**Change in volume per atom and distance to the site's neighbours of point defects in crystals that contain nickel**

Each row of the table belongs to one of 6 point defects in crystals that contain nickel and gives change in volume per atom and distance to the site's neighbours, calculated with MACE-MPA-0+D3(BJ) in MACE 0.3.16.

\begin{tabular}{lrrrr}
\hline
crystal & crystal structure & defect & change in volume (\%) & mean distance to neighbours (Å) \\
\hline
Y2NiPdBi2 & R3m & Au-doped, cell of 24 atoms & 2.1 & 2.92 \\
NiSnF6 & R-3 & In-doped, cell of 32 atoms & -0.6 & 2.09 \\
NiBr2 & R-3m & 25\% In & 7.2 & 2.69 \\
Rb2NiTe2 & Immm & P-doped, cell of 35 atoms & -1.4 & 2.22 \\
ZrNiSn & half-Heusler & 25\% Cu & 0.4 & 2.65 \\
TiNiSn & I-4m2 & Cu-doped, +0.75\% biaxial strain in the (001) plane, cell of 24 atoms & 0.3 & 2.59 \\
\hline
\end{tabular}

Crystals with a larger change in volume per atom mostly have a larger distance to the site's neighbours as well, though not without exceptions. In-doped NiSnF6 runs against this: its change in volume per atom is larger than that of P-doped Rb2NiTe2 (−0.6 % against −1.4 %), yet its distance to the site's neighbours, 2.09 Å, is smaller than the 2.22 Å of P-doped Rb2NiTe2. Of the crystals in the table, Au-doped Y2NiPdBi2 has the largest distance to the site's neighbours, 2.92 Å, and In-doped NiSnF6 the smallest distance to the site's neighbours, 2.09 Å.